## Calculated surface energy, ionisation energy and band gap of films that contain zinc

In this round I calculated surface energy, ionisation energy and band gap for 9 films that contain zinc using the unnamed code with HSE06, and I list the values here.

| crystal | crystal structure | film | surface energy (J/m²) | ionisation energy (eV) | band gap (eV) |
|---|---|---|---|---|---|
| ZnHgSe2(100) | Pna2_1 | 3.6 Å | 0.17 | 6.043 | 2.261 |
| Zn4BeTe2Se3(100) | Imm2 | 4.0 Å | 0.24 | 5.888 | 2.975 |
| Zn4CdTe4Se(100) | Imm2 | 8.6 Å | 0.27 | 5.880 | 2.556 |
| ZnBeTe2(110) | I-42d | 8.3 Å | 0.34 | 5.798 | 2.797 |
| ZnMoO4(110) | P2/c | 7.2 Å | 0.43 | 9.043 | 4.097 |
| Mg2ZnSe2S(100) | Cmc2_1 | 12.3 Å | 0.48 | 6.723 | 3.629 |
| Ba2ZnAsN(010) | P2_1/m | 8.3 Å | 0.72 | 3.198 | 1.341 |
| LaZnPO(101) | P4/nmm | 10.9 Å | 0.83 | 3.110 | 1.841 |
| TaZn2N3(100) | Cmc2_1 | 14.6 Å | 1.00 | 6.180 | 3.453 |

As far as I can see, the ionisation energy tends to follow the band gap: where the band gap is larger, the ionisation energy is usually higher too. The trend fails for ZnBeTe2(110) and ZnHgSe2(100). ZnBeTe2(110) leads in band gap, 2.797 eV to 2.261 eV, and yet its ionisation energy of 5.798 eV is lower than the 6.043 eV of ZnHgSe2(100). Of the crystals in the table, ZnMoO4(110) has the largest band gap (4.097 eV) and Ba2ZnAsN(010) the smallest band gap (1.341 eV).